### Values of defect formation energy, maximum shift of a host atom and maximum gap near the Fermi level obtained for oxygen interstitials in crystals that contain oxygen

The table below lists the defect formation energy, maximum shift of a host atom and maximum gap near the Fermi level of 16 oxygen interstitials in crystals that contain oxygen, as calculated with PBE in the unnamed code.

```
crystal     crystal structure                                                                    defect  defect formation energy (eV)  max. shift of a host atom (Å)  max. gap near the Fermi level (eV)
Ba2TaBiO6                Pmm2                                          O interstitial, cell of 31 atoms                          -0.9                           0.81                               1.424
ZrTi3O8                    Cm                                          O interstitial, cell of 49 atoms                           1.1                           0.72                               2.354
LaSc2GaO6                  R3                                          O interstitial, cell of 41 atoms                           1.2                           0.79                               4.041
SrMoO4                 I4_1/a                                          O interstitial, cell of 25 atoms                           1.4                           0.59                               3.075
LiSiNO                 Pca2_1                                          O interstitial, cell of 33 atoms                           1.4                           0.44                               4.575
NaLiTaNbO6                 R3                                          O interstitial, cell of 41 atoms                           1.4                           0.61                               2.953
Sc2O3                    C2/m                                          O interstitial, cell of 31 atoms                           1.5                           0.70                               3.576
LiCoO2                   R-3m  O interstitial, +2% biaxial strain in the (0001) plane, cell of 29 atoms                           1.6                           0.57                               0.962
ScInSiGeO7                 P1                                          O interstitial, cell of 34 atoms                           1.6                           0.91                               2.640
LiNbO3                    R3c                                          O interstitial, cell of 41 atoms                           1.7                           0.72                               2.888
BaSnP2O8                 C2/m                                          O interstitial, cell of 37 atoms                           1.8                           1.04                               3.711
SnSiO4                   Cmmm                                          O interstitial, cell of 25 atoms                           1.9                           0.71                               1.998
GeSnO4                   Cmmm                                          O interstitial, cell of 25 atoms                           2.1                           0.71                               0.989
SnO2                 P4_2/mnm                                          O interstitial, cell of 25 atoms                           2.4                           0.73                               0.779
BPO4                      I-4                                          O interstitial, cell of 49 atoms                           2.7                           0.72                               4.732
HfO2                   P2_1/c                                          O interstitial, cell of 25 atoms                           7.0                           0.68                               3.637
```

Within this table, the maximum gap near the Fermi level showed no consistent dependence on the maximum shift of a host atom. A mean maximum gap near the Fermi level of 1.869 eV was found for the 4 crystals that contain tin, against 3.071 eV for the rest.

All defects were treated as neutral, and their energies referred to atoms exchanged with the pure elements.